Computed effective electron mass, effective hole mass and volume per atom for crystals of space group P3m1

For 14 crystals of space group P3m1, the effective electron mass, effective hole mass and volume per atom were calculated with rev-vdW-DF2 in VASP and are given in the table. The mean atomic mass is fixed by the formula of each crystal.

```
crystal	electron mass (mₑ)	hole mass (mₑ)	mean atomic mass (u)	volume per atom (Å³)
SnPb2I6	0.338	1.0	143.83	41.904
Ca3SnBr8	0.498	2.7	73.18	32.687
Y2GeSb2Te7	0.406	0.4	115.60	32.012
Ga2TeSe	0.096	0.2	86.50	27.774
ScGeBi3Se7	0.180	0.3	108.11	26.935
Ga4Se3S	0.132	0.2	68.48	24.133
Mo2Te3Se	0.505	1.8	108.95	24.047
ZrSeS	0.541	0.3	67.42	23.772
Mo2TeSe3	0.549	1.3	92.74	21.622
HfPtS4	0.561	1.2	83.64	20.852
AgBiNF	0.709	1.1	87.46	18.688
AuBiNF	0.411	1.4	109.74	18.557
CuBiNF	0.747	2.3	76.38	17.031
TiSi3C4	0.985	0.7	22.52	11.085
```

Most crystals with a larger volume per atom show a smaller effective electron mass. The tendency does not hold for Ca3SnBr8 and Ga4Se3S. Although Ca3SnBr8 has a larger volume per atom, 32.687 Å³ against 24.133 Å³, its effective electron mass of 0.498 mₑ is larger than the 0.132 mₑ of Ga4Se3S. Another exception concerns SnPb2I6 and Ga2TeSe. The volume per atom of SnPb2I6 is larger (41.904 Å³ against 27.774 Å³), but its effective electron mass is larger (0.338 mₑ against 0.096 mₑ for Ga2TeSe). Along the series CuBiNF 0.747 mₑ, AgBiNF 0.709 mₑ, AuBiNF 0.411 mₑ, each step down the group lowers the effective electron mass. Averaged over the 6 crystals that contain selenium, the effective electron mass is 0.334 mₑ. The remaining crystals average 0.582 mₑ. Among these crystals, the effective electron mass is largest for TiSi3C4 (0.985 mₑ) and smallest for Ga2TeSe (0.096 mₑ).